Values of maximum zone-centre phonon frequency without LO shift, static permittivity and refractive index for crystals of space group P3m1

This table contains calculated maximum zone-centre phonon frequency without LO shift, static permittivity and refractive index for 8 crystals of space group P3m1. Method: PBEsol. Code: VASP 6.6.1. Mean atomic masses are derived from the formulas, not from the calculations.

| crystal | max. phonon at Γ, no LO shift (cm⁻¹) | static relative permittivity | mean atomic mass (u) | long-wavelength refractive index |
|---|---|---|---|---|
| CaMgTe2 | 244 | 7.48 | 79.90 | 2.24 |
| CaZn2SeS2 | 351 | 9.30 | 52.32 | 2.39 |
| Ca2AsI | 235 | 9.61 | 70.49 | 2.37 |
| Be3HgSe2S2 | 626 | 10.06 | 56.21 | 2.60 |
| CaZnO2 | 519 | 10.11 | 34.36 | 2.05 |
| Al6As5P | 436 | 11.38 | 47.29 | 3.06 |
| Zn4SiGeO8 | 887 | 13.25 | 35.02 | 1.99 |
| YScO3 | 556 | 21.74 | 36.37 | 2.20 |

A higher maximum zone-centre phonon frequency without LO shift mostly goes with a higher static permittivity in these crystals. The trend does not hold for Be3HgSe2S2 relative to Al6As5P: maximum zone-centre phonon frequency without LO shift 626 cm⁻¹ against 436 cm⁻¹, static permittivity 10.06 against 11.38. The crystal with the higher maximum zone-centre phonon frequency without LO shift thus has the lower static permittivity.